## Table of computed minimum direct gap, density and mean nearest-neighbour distance for crystals that contain fluorine

Calculations with PBE+D3 in SIESTA 5.4.2 provided the minimum direct gap, density and mean nearest-neighbour distance of the 9 crystals that contain fluorine collected in the following table. The column for mean atomic mass is derived from the composition of each crystal rather than from the calculations.

```
crystal   structure  minimum direct gap (eV)  mean atomic mass (u)  density (g/cm³)  mean nearest-neighbour distance (Å)
CsLiZnF4     P4/mmm                      5.0                    40              4.1                               2.1844
CaHgF4         Cmmm                      3.0                    53              5.2                               2.2811
BaIF         P4/nmm                      4.2                    94              5.5                               2.9744
MgZnF4     I4_1/amd                      4.6                    28              4.4                               2.1642
CaMgF4         Cmcm                      5.8                    23              2.9                               2.0534
CaMgF4       Cmc2_1                      6.7                    23              3.0                               2.0461
Sr2CaF6        Immm                      7.0                    37              3.9                               2.4193
CsAgF2       P4/mmm                      2.0                    70              5.3                               2.7859
Cs2GeF6       Fm-3m                      5.9                    50              4.1                               2.1604
```

Of all the entries, BaIF shows the largest mean nearest-neighbour distance (2.9744 Å), while CaMgF4 (Cmc2_1) shows the smallest mean nearest-neighbour distance (2.0461 Å). The table shows a tendency for the mean atomic mass to increase along with the mean nearest-neighbour distance, such that crystals with a larger mean nearest-neighbour distance mostly have a higher mean atomic mass. Sr2CaF6 and Cs2GeF6 do not follow the tendency. The mean nearest-neighbour distance is 2.4193 Å for Sr2CaF6 and 2.1604 Å for Cs2GeF6, so larger for Sr2CaF6, while the mean atomic mass of Sr2CaF6 (37 u) is lower than that of Cs2GeF6 (50 u).